Table of maximum zone-centre phonon frequency without LO shift, minimum optical phonon frequency and mean nearest-neighbour distance for crystals that contain gallium

Below are 15 crystals that contain gallium with their maximum zone-centre phonon frequency without LO shift, minimum optical phonon frequency and mean nearest-neighbour distance. The values come from optB88-vdW calculations in CP2K 2026.2.

| crystal | structure | max. phonon at Γ, no LO shift (cm⁻¹) | min. optical phonon at Γ (cm⁻¹) | mean nearest-neighbour distance (Å) |
|---|---|---|---|---|
| AlGaBi2 | I-42d | 271.8 | 43 | 2.79 |
| AlGaBi2 | P3m1 | 272.0 | 43 | 2.79 |
| AlGaInSb3 | P3m1 | 300.5 | 37 | 2.73 |
| GaIn2Sb2As | P3m1 | 206.1 | 31 | 2.71 |
| Ga2TeSe2 | R3m | 224.4 | -60 | 2.68 |
| GaInSe2 | R3m | 256.0 | 41 | 2.61 |
| AlGaSbAs | Pmm2 | 333.2 | 82 | 2.57 |
| K2GaInS4 | I-4 | 346.4 | 63 | 2.55 |
| Ga2CdS4 | spinel | 380.1 | 93 | 2.51 |
| AlGaSbP | Pmm2 | 379.9 | 106 | 2.50 |
| GaBSb2 | P-4m2 | 498.6 | 58 | 2.45 |
| GaInAu2S4 | I-4 | 313.9 | -35 | 2.41 |
| GaAuS2 | I-42d | 345.8 | -26 | 2.38 |
| GaInAsN | P3m1 | 565.1 | 25 | 2.28 |
| Ga2PN | P3m1 | 529.7 | 84 | 2.10 |

On the whole, the maximum zone-centre phonon frequency without LO shift is lower where the mean nearest-neighbour distance is larger. AlGaBi2 (P3m1) and Ga2TeSe2 go against this: AlGaBi2 (P3m1) has the larger mean nearest-neighbour distance (2.79 Å against 2.68 Å), yet its maximum zone-centre phonon frequency without LO shift is higher (272.0 cm⁻¹ against 224.4 cm⁻¹).

Any negative number among the tabulated phonon frequencies represents an imaginary frequency. Hence the structure is not stable in this arrangement.